The table that follows gathers 9 films that contain carbon together with their electron affinity, band gap and surface energy. The values are not measured but calculated, with PBE as implemented in VASP 6.6.1.

```
crystal	crystal structure	film	electron affinity (eV)	band gap (eV)	surface energy (J/m²)
Ge4SnC(11-20)	P3m1	7.8 Å	4.220	0.2	0.3
ZnGeSeC(11-20)	R3m	3.5 Å	3.588	1.6	0.3
MgSnTeC(11-20)	R3m	7.8 Å	4.336	0.2	0.4
KCaCO3F(11-20)	P-6m2	12.9 Å	1.783	3.9	0.4
KYC4(010)	C2/m	9.7 Å	3.040	2.4	0.6
SnGeSiC(11-20)	R3m	7.5 Å	4.281	0.2	1.0
SiC3(11-20)	R3m	5.7 Å	4.579	0.5	1.1
TiSiC2(11-20)	P6_3mc	6.4 Å	3.446	0.7	1.8
SiSnC2(110)	I-42d	8.4 Å	4.691	0.3	2.3
```

I have separated the 4 crystals that contain tin from the rest. Their mean band gap is 0.2 eV, against 1.8 eV for the others. By and large, band gap and electron affinity run against each other in this table. Consider SiC3(11-20) and Ge4SnC(11-20). The band gap is 0.5 eV for SiC3(11-20) and 0.2 eV for Ge4SnC(11-20), so SiC3(11-20) has the larger band gap. Its electron affinity, however, is larger: 4.579 eV, as against 4.220 eV. I find another exception in SiSnC2(110) and MgSnTeC(11-20). With a band gap of 0.3 eV, SiSnC2(110) exceeds MgSnTeC(11-20) (0.2 eV), but the electron affinity of SiSnC2(110), 4.691 eV, is larger than the 4.336 eV found for MgSnTeC(11-20).